Below are volumes per atom of 9 crystals of two elements. We calculated them with VASP at the RPBE+D3 level. The mean atomic mass is not a calculated result. It follows from the formula.

| crystal | mean atomic mass (u) | volume per atom (Å³) |
|---|---|---|
| TaN (NiAs type) | 97.48 | 10.8 |
| TaF3 (ReO3 type) | 59.49 | 17.8 |
| GaAs (wurtzite) | 72.32 | 23.4 |
| KBr (rock salt) | 59.50 | 39.6 |
| ScF3 (ReO3 type) | 25.49 | 17.1 |
| BN (R3m) | 12.41 | 9.0 |
| YbAl3 (Cu3Au type) | 63.50 | 18.8 |
| Cu3Au (Cu3Au type) | 96.90 | 13.5 |
| SnO2 (rutile) | 50.24 | 12.6 |

The volume per atom ranges from 9.0 Å³ for BN to 39.6 Å³ for KBr. We see no clear pattern between volume per atom and mean atomic mass in this set.